Calculated density, volume per atom and band gap for crystals that contain selenium

This entry lists 9 crystals that contain selenium together with their density, volume per atom and band gap, which I obtained from r2SCAN+D3(BJ) calculations in the unnamed code.

```
crystal	structure	density (g/cm³)	volume per atom (Å³)	band gap (eV)
Ag2SnSeS2	Cmc2_1	5.3	25.12	0.467
BaSe2	C2/c	5.0	33.01	1.034
Na4SeSO8	F222	3.0	12.87	4.704
Ga2Se3S2	Cm	4.4	23.50	1.307
Na2Se	antifluorite	2.7	25.29	2.750
Pt3Te5Se	R3	9.9	24.18	0.000
Al3InSe4	P1	4.0	26.44	1.665
BeHg4Te4Se	R3m	7.5	31.10	0.000
ZnCd2Se2S	I-4m2	5.3	25.15	1.366
```

- Pt3Te5Se has the highest density in the table, 9.9 g/cm³, and Na2Se the lowest, 2.7 g/cm³.
- Where the band gap is larger, the density tends to be lower, with some exceptions.
- An exception I find is ZnCd2Se2S, whose band gap (1.366 eV) is larger than that of BaSe2 (1.034 eV) while its density (5.3 g/cm³) is higher than that of BaSe2 (5.0 g/cm³).